**Crystals of space group P3m1: Fermi velocity and density of states near the Fermi level**

For 12 crystals of space group P3m1, I computed the Fermi velocity and density of states near the Fermi level with FLEUR at the LDA level, and the results are collected in the following table. The structures used here had previously been relaxed with PBEsol. I obtained the mean atomic mass from the formula, not from the calculations.

| crystal | mean Fermi velocity (×10⁵ m/s) | DOS within 0.2 eV of the Fermi level (states/eV per atom) | mean atomic mass (u) |
|---|---|---|---|
| HgSiBi2 | 4.60 | 0.51 | 162 |
| TaSiC2 | 3.27 | 0.50 | 58 |
| InCuAu2 | 8.71 | 0.28 | 143 |
| HfMoC | 2.21 | 0.68 | 95 |
| HfWC | 2.26 | 0.39 | 125 |
| Al2CuAg | 8.50 | 0.28 | 56 |
| NiCuRu | 3.10 | 1.13 | 74 |
| HfCrC | 1.65 | 1.10 | 81 |
| LiNiSO | 3.12 | 0.52 | 28 |
| Al2NiCu | 5.55 | 0.42 | 44 |
| InBSb2 | 4.80 | 0.26 | 92 |
| MnCoNi | 2.51 | 1.69 | 58 |

The table shows a general trend of lower densities of states near the Fermi level in crystals with higher Fermi velocities. HgSiBi2 does not fit this tendency: its Fermi velocity is higher than that of HfWC (4.60 ×10⁵ m/s against 2.26 ×10⁵ m/s), yet its density of states near the Fermi level is higher (0.51 states/eV per atom against 0.39 states/eV per atom).

A similar Fermi velocity need not mean a similar density of states near the Fermi level. NiCuRu and LiNiSO have Fermi velocities of 3.10 ×10⁵ m/s and 3.12 ×10⁵ m/s, but densities of states near the Fermi level of 1.13 states/eV per atom and 0.52 states/eV per atom. Among these crystals, the density of states near the Fermi level reaches its maximum of 1.69 states/eV per atom for MnCoNi and its minimum of 0.26 states/eV per atom for InBSb2.